For 13 films that contain strontium we calculated the work function, density of states near the Fermi level and surface energy with PBE, using SIESTA, and the results are collected in the table below.

```
crystal           crystal structure    film  work function (eV)  DOS within 0.2 eV of the Fermi level (states/eV per atom)  surface energy (J/m²)
K2Ba3Sr3(11-20)                 R3m   3.5 Å               1.098                                                        0.9                    0.4
Sr4PdPb(100)                 Pmn2_1   5.3 Å               0.638                                                        0.6                    0.5
Ba4Sr(100)                     I4/m  16.2 Å               0.715                                                        0.9                    0.6
SrLa(11-20)                 WC type   5.8 Å               1.475                                                        1.7                    0.7
SrLaBi(100)                  I4/mmm   9.8 Å               1.732                                                        1.0                    0.7
SrAlCdSi2(11-20)               P3m1   8.6 Å               3.743                                                        0.7                    0.8
SrCu2O3(100)                   Cmmm   6.0 Å               4.029                                                        0.7                    0.9
SrHfZn2(110)                 P4/mmm   9.8 Å               1.880                                                        0.7                    1.0
SrNb2PbO6(100)                I-42m   8.6 Å               2.925                                                        0.3                    1.1
SrRuO3(001)                    Pnma  11.2 Å               4.170                                                        0.5                    1.1
SrNi2Ge2(100)                I4/mmm  12.4 Å               3.533                                                        0.7                    1.2
SrHfRu2Ge2(100)              Pmn2_1   8.8 Å               2.859                                                        0.6                    1.2
Sr2TiNbO6(100)                 I4/m  11.3 Å               2.827                                                        0.3                    1.2
```

There is a general tendency for the work function to be larger where the surface energy is higher. Sr2TiNbO6(100) and SrCu2O3(100) go against this tendency: with a surface energy of 1.2 J/m², Sr2TiNbO6(100) exceeds SrCu2O3(100) (0.9 J/m²) in this respect, yet its work function, 2.827 eV, is smaller than that of SrCu2O3(100), 4.029 eV. The comparison of SrHfRu2Ge2(100) and SrAlCdSi2(11-20) does not fit the tendency either, since SrHfRu2Ge2(100) has the higher surface energy, 1.2 J/m² against 0.8 J/m², while its work function is smaller, 2.859 eV against 3.743 eV for SrAlCdSi2(11-20). The mean surface energy is 1.1 J/m² among the 4 crystals that contain oxygen and 0.8 J/m² among those that do not.